A table of mean nearest-neighbour distance, formation energy and band gap for crystals that contain oxygen

Below are the mean nearest-neighbour distance, formation energy and band gap of 14 crystals that contain oxygen. Each value comes from an r2SCAN+rVV10 calculation carried out in VASP 6.6.1.

```
crystal           structure  mean nearest-neighbour distance (Å)  formation energy (eV/atom)  band gap (eV)
In2Si2O7               C2/m                                 1.71                       −2.59            3.6
ZrSiO4                I-4m2                                 1.83                       −3.17            3.8
PbSbAsO6               P312                                 1.94                       −1.57            2.6
LaAl2BiO6             P-3m1                                 1.96                       −2.79            2.5
Ti2CO2               I4/mmm                                 2.04                       −1.37            0.0
Na2NbSbO6               R-3                                 2.04                       −2.29            3.2
MgCdGe2O4              P4mm                                 2.05                       −1.42            1.6
Ce2TiO6               P-3m1                                 2.16                       −3.53            1.3
ZnCdPb2O4              P4mm                                 2.18                       −1.21            1.4
HfGeO3     cubic perovskite                                 2.20                       −2.38            1.8
BiO2               P4_2/mnm                                 2.22                       −1.13            0.0
SnO                  P4/nmm                                 2.22                       −1.45            0.0
Sc2SeO2              I4/mmm                                 2.28                       −3.23            1.6
GeSnBr2O2              P4mm                                 2.44                       −1.07            0.0
```

Na2NbSbO6 and MgCdGe2O4 have nearly the same mean nearest-neighbour distance, 2.04 Å and 2.05 Å, but clearly different band gaps, 3.2 eV and 1.6 eV. The mean nearest-neighbour distance and the band gap largely run against each other: a larger mean nearest-neighbour distance usually comes with a smaller band gap. Sc2SeO2 and Ti2CO2 provide a counterexample. The mean nearest-neighbour distance of Sc2SeO2 is larger (2.28 Å against 2.04 Å), but the band gap of Sc2SeO2 is larger (1.6 eV against 0.0 eV).